# A comparison of maximum shift of a host atom and outward shift of the neighbours in germanium vacancies

For this report, 10 germanium vacancies were studied. Their maximum shift of a host atom and outward shift of the neighbours, as calculated with PBE in GPAW 26.7.0, are shown in the table.

| crystal | crystal structure | defect | max. shift of a host atom (Å) | mean outward shift of neighbours (Å) |
|---|---|---|---|---|
| Ge4SnC | P3m1 | Ge vacancy (next to 4 Ge), cell of 23 atoms | 1.923 | −0.61 |
| Si5Ge8Sn3 | Cm | Ge vacancy (site 5 of 8), cell of 31 atoms | 2.075 | −0.52 |
| Si10Ge12SnPb | P1 | Ge vacancy (site 6 of 12), cell of 23 atoms | 1.951 | −0.49 |
| SiGe4 | R-3m | Ge vacancy (site 2 of 4), cell of 29 atoms | 0.478 | −0.40 |
| SiGe2 | Imm2 | Ge vacancy (next to 1 Ge and 3 Si), cell of 29 atoms | 0.391 | −0.27 |
| GeC3 | P-4m2 | Ge vacancy, cell of 31 atoms | 0.409 | −0.22 |
| Si11Ge | P-4m2 | Ge vacancy, cell of 47 atoms | 0.195 | −0.18 |
| Si4GeC3 | P-43m | Ge vacancy, cell of 63 atoms | 0.092 | −0.09 |
| Hf2Ge | I4/mcm | Ge vacancy, cell of 23 atoms | 0.050 | −0.02 |
| FeGe | P6/mmm | Ge vacancy (site 1 of 2), cell of 35 atoms | 0.056 | 0.01 |

The outward shift of the neighbours ranges from −0.61 Å for the Ge vacancy in Ge4SnC up to 0.01 Å for the Ge vacancy in FeGe. On the whole, the maximum shift of a host atom tends to be smaller where the outward shift of the neighbours is larger. An exception is the Ge vacancy in Si5Ge8Sn3: its outward shift of the neighbours is larger than that of the Ge vacancy in Ge4SnC (−0.52 Å against −0.61 Å), yet its maximum shift of a host atom is larger (2.075 Å against 1.923 Å). For the crystals that contain tin, 3 in total, the mean outward shift of the neighbours is −0.54 Å. For the rest it is −0.17 Å.